Films with (10-10) faces: electron affinity and band gap

The table lists the electron affinity and band gap of 6 films with (10-10) faces. The values were calculated with revPBE+D3(BJ) in GPAW. The calculations used structures relaxed beforehand with PBE.

| crystal | crystal structure | film | electron affinity (eV) | band gap (eV) |
|---|---|---|---|---|
| GaN(10-10) | wurtzite | 5.6 Å | 3.697 | 1.884 |
| Li4ICl3(10-10) | – | 14 Å, I at the surface | 1.731 | 3.701 |
| Li4BrCl3(10-10) | – | 14 Å, Br at the surface | 1.436 | 5.066 |
| Li4Cl3F(10-10) | – | 14 Å, F at the surface | 0.537 | 6.152 |
| LiCl(10-10) | – | 14 Å, Cl at the surface | 1.097 | 5.995 |
| InP(10-10) | wurtzite | 14.6 Å | 4.050 | 0.969 |

InP(10-10) has the largest electron affinity in the table (4.050 eV). The smallest belongs to Li4Cl3F(10-10) (0.537 eV). The electron affinity and the band gap give opposite orders of the crystals, with no exception.